### Gap between filled and empty levels and maximum atomic spin moment for a set of point defects in crystals that contain oxygen

We calculated the gap between filled and empty levels and maximum atomic spin moment of 6 point defects in crystals that contain oxygen with LDA in CP2K 2026.2, and the table summarizes the results. All structures used here were first relaxed with rev-vdW-DF2.

\begin{tabular}{lrrrr}
\hline
crystal & crystal structure & defect & gap between filled and empty levels (eV) & max. spin moment of an atom (μB) \\
\hline
CrInCl2O2 & Pmm2 & Sn-doped, cell of 24 atoms & 0.16 & 3.0 \\
NiH2O2 & P-3m1 & 5.56\% N, +0.75\% biaxial strain in the (0001) plane & 0.00 & 1.6 \\
CrBrO & Pmmn & Cr vacancy, cell of 23 atoms & 0.00 & 2.8 \\
SiGeO4 & P-4m2 & Si vacancy, cell of 23 atoms & 0.00 & 1.0 \\
MnH2O2 & C2/m & H vacancy, cell of 29 atoms & 0.12 & 4.8 \\
PbHClO & Pnma & Sb-doped, cell of 32 atoms & 0.39 & 0.8 \\
\hline
\end{tabular}

Knowing the maximum atomic spin moment of a crystal in this table tells you little about its gap between filled and empty levels.